## Calculated density of states near the Fermi level and volume per atom for crystals of three elements

The table lists 10 crystals of three elements with their density of states near the Fermi level and volume per atom. All values were calculated with PBE in CP2K 2026.2.

\begin{tabular}{lrr}
\hline
crystal & DOS within 0.2 eV of the Fermi level (states/eV per atom) & volume per atom (Å³) \\
\hline
LaCrGe3 (P6\_3/mmc) & 0.44 & 19.70 \\
LiMoO2 (R-3m) & 0.26 & 9.21 \\
AlInPd (half-Heusler) & 0.39 & 20.28 \\
WSiGe (Cm) & 0.18 & 14.63 \\
Si4GeC3 (Cm) & 0.14 & 12.84 \\
AuBSe2 (P3m1) & 0.27 & 21.27 \\
YAl2Ge2 (P-3m1) & 0.30 & 21.17 \\
PdIrSi (P-62m) & 0.67 & 14.47 \\
Cd2ReC2 (Imm2) & 0.38 & 19.41 \\
NiAg2Sn (Pm) & 0.42 & 17.90 \\
\hline
\end{tabular}

The highest density of states near the Fermi level belongs to PdIrSi, with 0.67 states/eV per atom. The lowest density of states near the Fermi level belongs to Si4GeC3, with 0.14 states/eV per atom. There is no clear link between volume per atom and density of states near the Fermi level in this table. A near match in volume per atom (14.63 Å³ for WSiGe, 14.47 Å³ for PdIrSi) does not mean a near match in density of states near the Fermi level. Here it is 0.18 states/eV per atom against 0.67 states/eV per atom. 4 crystals in the table contain germanium. Their mean density of states near the Fermi level is 0.27 states/eV per atom. The rest average 0.40 states/eV per atom.

As a rule, PBE gives slightly large volumes. The densities are then slightly too low.